Below are 7 crystals of space group Pmm2. Their Fermi velocity and density of states near the Fermi level come from calculations with PBE in CP2K. Before these calculations, the structures had been relaxed with a different method, PBEsol. We did not calculate the mean atomic mass. It comes directly from the formula of each crystal.

| crystal | mean atomic mass (u) | mean Fermi velocity (×10⁵ m/s) | DOS within 0.2 eV of the Fermi level (states/eV per atom) |
|---|---|---|---|
| VWC2 | 64.7 | 3.022 | 0.72 |
| ScNbGa2 | 69.3 | 3.094 | 0.69 |
| Hf3Nb | 157.1 | 3.457 | 0.93 |
| TaNbCN | 75.0 | 3.798 | 0.51 |
| Ir2RuW | 167.3 | 5.067 | 0.57 |
| TiTaGe2 | 93.5 | 5.860 | 0.44 |
| InAgAu2 | 154.2 | 11.527 | 0.26 |

In most cases, a higher Fermi velocity goes with a lower density of states near the Fermi level. There may be exceptions. Hf3Nb and VWC2 go against this trend. The Fermi velocity of Hf3Nb is higher (3.457 ×10⁵ m/s against 3.022 ×10⁵ m/s). But its density of states near the Fermi level is higher (0.93 states/eV per atom against 0.72 states/eV per atom). The density of states near the Fermi level is highest for Hf3Nb, at 0.93 states/eV per atom. It is lowest for InAgAu2, at 0.26 states/eV per atom. The mean density of states near the Fermi level is 0.71 states/eV per atom for the 3 crystals that contain niobium. It is 0.50 states/eV per atom for the other crystals.